## Crystals of three elements: formation energy and elastic constant C33

The table below lists formation energy and elastic constant C33 for 10 crystals of three elements, all calculated with MACE-MPA-0 in MACE 0.3.16.

| crystal | structure | formation energy (eV/atom) | C33 (GPa) |
|---|---|---|---|
| HfGeN2 | P4/mmm | -0.5076 | 256 |
| Na3AgO2 | R-3c | -1.0451 | 133 |
| ZrHfN2 | P4/nmm | -1.7816 | 492 |
| Mg2CuO3 | P-3m1 | -2.0101 | 289 |
| FeCo3Pt4 | P-4m2 | -0.0964 | 321 |
| Zn5SeS4 | R3m | -0.7898 | 128 |
| Pt3IrSi4 | I4mm | -0.5837 | 388 |
| Al3Co3Ni2 | P4mm | -0.2245 | 209 |
| HfTaNi6 | P-6m2 | -0.4422 | 326 |
| ScBS3 | I-4m2 | -0.9411 | 166 |

Sorting the table by formation energy does not bring the elastic constants C33 into any clear order. Among the 3 crystals that contain hafnium, the elastic constant C33 averages 358 GPa. The remaining crystals average 233 GPa. The elastic constant C33 ranges from 128 GPa for Zn5SeS4 to 492 GPa for ZrHfN2.